Memo on electron affinity, ionisation energy and band gap of films with (11-20) faces

I ran LDA calculations in GPAW for 16 films with (11-20) faces and collected their electron affinity, ionisation energy and band gap in the table below. Structural relaxation was done separately, with r2SCAN, before the calculations reported here.

| crystal | crystal structure | film | electron affinity (eV) | ionisation energy (eV) | band gap (eV) |
|---|---|---|---|---|---|
| CuSiAsS(11-20) | R3m | 9.4 Å | 5.0 | 5.33 | 0.3 |
| Ga3AlAs4(11-20) | P3m1 | 6.0 Å | 4.6 | 5.49 | 0.9 |
| AlGeP(11-20) | P3m1 | 3.9 Å | 4.2 | 5.33 | 1.1 |
| RbAsF6(11-20) | R-3 | 11.4 Å | 4.2 | 9.41 | 5.3 |
| GaAlN2(11-20) | P3m1 | 4.7 Å | 4.2 | 5.72 | 1.6 |
| GaAlAs2(11-20) | P3m1 | 12.0 Å | 4.1 | 5.30 | 1.2 |
| AlGaSbAs(11-20) | R3m | 8.3 Å | 4.1 | 4.99 | 0.9 |
| Ga2InSbAs2(11-20) | P3m1 | 4.3 Å | 4.0 | 5.33 | 1.3 |
| ZnCdTe2(11-20) | P3m1 | 8.8 Å | 4.0 | 5.60 | 1.6 |
| GaInAs2(11-20) | P3m1 | 4.1 Å | 4.0 | 5.64 | 1.7 |
| GaInP2(11-20) | R3m | 4.0 Å | 3.9 | 5.74 | 1.8 |
| Cd2HgTe2Se(11-20) | P3m1 | 4.5 Å | 3.8 | 5.52 | 1.7 |
| YTlS2(11-20) | R-3m | 5.9 Å | 3.6 | 4.52 | 0.9 |
| Si2Ge(11-20) | P3m1 | 5.8 Å, H-capped | 3.2 | 4.75 | 1.5 |
| MgO(11-20) | wurtzite | 6.6 Å | 3.0 | 6.01 | 3.0 |
| AlBN2(11-20) | P3m1 | 7.1 Å | 2.7 | 5.27 | 2.5 |

I find the largest band gap for RbAsF6(11-20), 5.3 eV, and the smallest band gap for CuSiAsS(11-20), 0.3 eV. The data show a positive link between ionisation energy and band gap, although some crystals may not follow it. I find that CuSiAsS(11-20) and Si2Ge(11-20) break the tendency. CuSiAsS(11-20) has the higher ionisation energy (5.33 eV to 4.75 eV), while its band gap, 0.3 eV, is smaller than that of Si2Ge(11-20), 1.5 eV. Ga3AlAs4(11-20) and AlBN2(11-20) do not follow the tendency either. With 5.49 eV against 5.27 eV, Ga3AlAs4(11-20) has the higher ionisation energy, but its band gap is smaller, at 0.9 eV compared with 2.5 eV for AlBN2(11-20). CuSiAsS(11-20) and AlBN2(11-20) differ little in ionisation energy (5.33 eV versus 5.27 eV) and clearly in band gap (0.3 eV versus 2.5 eV).